### Crystals that contain caesium and their mean nearest-neighbour distance and band gap

In this section I turn to 8 crystals that contain caesium. Their mean nearest-neighbour distance and band gap, as listed below, come from calculations with HSE06 that I carried out in the unnamed plane-wave code.

| crystal | structure | mean nearest-neighbour distance (Å) | band gap (eV) |
|---|---|---|---|
| CsIBr2 | R-3m | 2.99 | 3.0 |
| CsNbO3 | P4mm | 2.11 | 3.1 |
| CsSnBr3 | Pnma | 3.05 | 3.2 |
| Cs2Sn2Br5Cl | Pmc2_1 | 3.03 | 3.2 |
| CsGeBr3 | Pnma | 2.90 | 3.3 |
| CsPbBr3 | Pnma | 3.13 | 3.7 |
| CsSrBr3 | Pnma | 3.16 | 5.5 |
| CsBaBr3 | Pnma | 3.31 | 5.5 |

A larger mean nearest-neighbour distance goes, in most cases, with a larger band gap. Consider CsSnBr3 and CsGeBr3. The mean nearest-neighbour distance is 3.05 Å for CsSnBr3 and 2.90 Å for CsGeBr3, so CsSnBr3 has the larger mean nearest-neighbour distance. Its band gap, however, is smaller: 3.2 eV, as against 3.3 eV.